Data memo: band gaps of crystals that contain aluminium

The table lists the band gaps of 8 crystals that contain aluminium, calculated with MS2 in VASP 6.6.1. The crystal structures were relaxed beforehand with a different method, PBEsol. The column for mean atomic mass follows directly from each formula and involves no calculation of the crystal.

```
crystal      structure  mean atomic mass (u)  band gap (eV)
ScAlGaInSe6         R3                 73.03          1.244
AlGaIn6P8           Pm                 64.59          1.221
AlGaInAs3         Imm2                 72.72          0.930
Al2SbAs           P3m1                 62.66          0.857
AlIn3SbAs3         R3m                 89.75          0.316
TiAl2Ni         Pmn2_1                 40.13          0.000
Al2Mo4CN         P-3m1                 57.97          0.000
AlRuSb2O6         C2/m                 46.76          0.000
```

For the 3 crystals that contain gallium, the mean band gap is 1.132 eV, compared with 0.235 eV for the others. The mean atomic mass and the band gap tend to rise together. Where the mean atomic mass is higher, the band gap is mostly larger. One exception is AlIn3SbAs3 against AlGaIn6P8: AlIn3SbAs3 has the higher mean atomic mass (89.75 u against 64.59 u), yet its band gap is smaller (0.316 eV against 1.221 eV).